For each of 9 crystals of space group Aem2 that contain selenium, the file records the formation energy, lattice parameter b, density and lattice parameter a as calculated with PBEsol using VASP 6.6.1.

```
crystal,formation energy (eV/atom),b (Å),density (g/cm³),a (Å)
Hg4Te2SeS,-0.15,8.850,7.90,8.872
AlInAg2Se4,-0.44,8.457,5.42,8.440
CdAg2SnSe2S2,-0.24,8.405,5.41,8.333
CuAgHgSnSe4,-0.18,8.268,6.46,8.299
CdCu2SnSe4,-0.28,8.215,5.77,8.231
CuAgHgGeSe4,-0.17,8.380,6.45,8.230
Ga2CdSe4,-0.57,7.948,5.34,8.095
GaInHgSe4,-0.44,7.989,6.27,8.071
Ga2CuAgSe4,-0.39,8.003,5.64,8.049
```

In most cases, the entries with a larger lattice parameter b are also those with a larger lattice parameter a. The trend does not hold for Ga2CuAgSe4 and Ga2CdSe4. Although Ga2CuAgSe4 has the larger lattice parameter b of the two (8.003 Å versus 7.948 Å), its lattice parameter a of 8.049 Å is smaller than that of Ga2CdSe4 (8.095 Å).

Averaged over the 3 entries that contain gallium, the lattice parameter a is 8.072 Å, compared with 8.401 Å for the rest. The values of lattice parameter a span from 8.049 Å (Ga2CuAgSe4) up to 8.872 Å (Hg4Te2SeS).